## Computed Young's modulus and volume per atom in a set of crystals with the fcc structure

For 9 crystals with the fcc structure, the Young's modulus and volume per atom were calculated with rVV10, using VASP 6.6.1. The results are given in the following table.

```
crystal  Young's modulus (GPa)  volume per atom (Å³)
Ag                        73.3                  18.1
Tc                       341.4                  14.9
Au                        46.9                  18.7
Ni                       233.6                  11.1
Re                       456.8                  15.4
Al                        88.8                  16.4
Cu                       129.3                  12.2
Pd                       111.1                  15.8
Li                        15.6                  19.6
```

In general, the volume per atom is smaller where the Young's modulus is higher. One departure from this concerns Re and Ni. Although the Young's modulus of Re is higher, at 456.8 GPa against 233.6 GPa, its volume per atom is larger, at 15.4 Å³ against 11.1 Å³. The Young's modulus ranges from 15.6 GPa for Li to 456.8 GPa for Re.